**Calculated volume per atom, elastic constant C13 and longitudinal speed of sound of crystals that contain germanium**

The table below lists the volume per atom, elastic constant C13 and longitudinal speed of sound of 10 crystals that contain germanium. All values were calculated with PBEsol using the unnamed plane-wave code.

| crystal | structure | volume per atom (Å³) | C13 (GPa) | longitudinal speed of sound (km/s) |
|---|---|---|---|---|
| MgCdGeSnO6 | R3 | 11.0 | 111 | 6.77 |
| Mg2SiGeN4 | I-4 | 11.2 | 145 | 8.60 |
| Co4SiGe3 | R3 | 11.6 | 124 | 6.12 |
| Ni5GeAs | P4/mmm | 11.8 | 179 | 5.68 |
| W5Ge3 | P6_3/mcm | 15.1 | 157 | 4.85 |
| TiNbGe | P-62m | 16.1 | 132 | 6.23 |
| SiGe4 | R-3m | 22.2 | 30 | 5.48 |
| Ge11Pb | P3m1 | 24.1 | 30 | 4.34 |
| Al4GeSb2Te | I-42m | 27.9 | 40 | 4.73 |
| GeSn4Te5 | I4 | 30.2 | 0 | 3.50 |

- Among the crystals in the table, Mg2SiGeN4 has the highest longitudinal speed of sound (8.60 km/s), and GeSn4Te5 has the lowest longitudinal speed of sound (3.50 km/s).
- The longitudinal speed of sound and the volume per atom tend to move in opposite directions: where the longitudinal speed of sound is higher, the volume per atom is mostly smaller.
- We should not read too much into this tendency. For TiNbGe the longitudinal speed of sound is 6.23 km/s and for Ni5GeAs it is 5.68 km/s, so TiNbGe has the higher longitudinal speed of sound. Its volume per atom, however, is larger, at 16.1 Å³ against 11.8 Å³.
- On average, the longitudinal speed of sound is 6.73 km/s for the 3 crystals that contain silicon and 5.16 km/s for the rest.

Whether all of these crystals can be made is a question that calculations of this kind leave open, and some of them exist only on paper.